We calculate the formation energy and volume per atom of 20 crystals that contain tungsten with PBE in SIESTA, and the table below gives the results.

<table>
<tr><th>crystal</th><th>structure</th><th>formation energy (eV/atom)</th><th>volume per atom (Å³)</th></tr>
<tr><td>NbW2Si5Ge</td><td>I4mm</td><td>−0.32</td><td>14.4</td></tr>
<tr><td>AgW</td><td>Cmme</td><td>0.33</td><td>17.0</td></tr>
<tr><td>WSnO5</td><td>Amm2</td><td>−1.78</td><td>14.7</td></tr>
<tr><td>ReW3O12</td><td>P4/mmm</td><td>−2.04</td><td>14.0</td></tr>
<tr><td>HfIr2WO8</td><td>Pmmm</td><td>−1.73</td><td>11.6</td></tr>
<tr><td>TaW2Mo</td><td>Ama2</td><td>0.10</td><td>16.9</td></tr>
<tr><td>TaNb2WC4</td><td>R3m</td><td>−0.45</td><td>11.1</td></tr>
<tr><td>TiW2Si5Ge</td><td>I4mm</td><td>−0.32</td><td>14.2</td></tr>
<tr><td>ScTi6W</td><td>P-6m2</td><td>0.11</td><td>17.7</td></tr>
<tr><td>W3O8</td><td>Cmmm</td><td>−2.09</td><td>11.7</td></tr>
<tr><td>TiAlW4</td><td>Cmmm</td><td>−0.01</td><td>16.1</td></tr>
<tr><td>WSe3</td><td>P4/ncc</td><td>−0.04</td><td>29.6</td></tr>
<tr><td>TiNbAl5W</td><td>P4/mmm</td><td>−0.23</td><td>16.1</td></tr>
<tr><td>Zr2Cr2ReW</td><td>C2/m</td><td>−0.17</td><td>16.7</td></tr>
<tr><td>ZrWGe2</td><td>P-6m2</td><td>0.08</td><td>19.0</td></tr>
<tr><td>ZrW3N4</td><td>P3m1</td><td>−0.46</td><td>12.8</td></tr>
<tr><td>WSiGe</td><td>I4mm</td><td>−0.08</td><td>14.7</td></tr>
<tr><td>AgW</td><td>CsCl type</td><td>1.19</td><td>16.7</td></tr>
<tr><td>WMo2O9</td><td>P-3m1</td><td>−1.97</td><td>14.0</td></tr>
<tr><td>RuWO4</td><td>P-42_1m</td><td>−1.64</td><td>11.1</td></tr>
</table>

- Of all entries, AgW (CsCl type) shows the highest formation energy (1.19 eV/atom) and W3O8 the lowest formation energy (−2.09 eV/atom).
- In most cases, a larger volume per atom goes with a higher formation energy.
- WSe3 and AgW (CsCl type) go against this tendency: WSe3 has the larger volume per atom (29.6 Å³ against 16.7 Å³), yet its formation energy is lower, −0.04 eV/atom against 1.19 eV/atom.

PBE typically overestimates volumes a little, so the densities it gives are slightly low.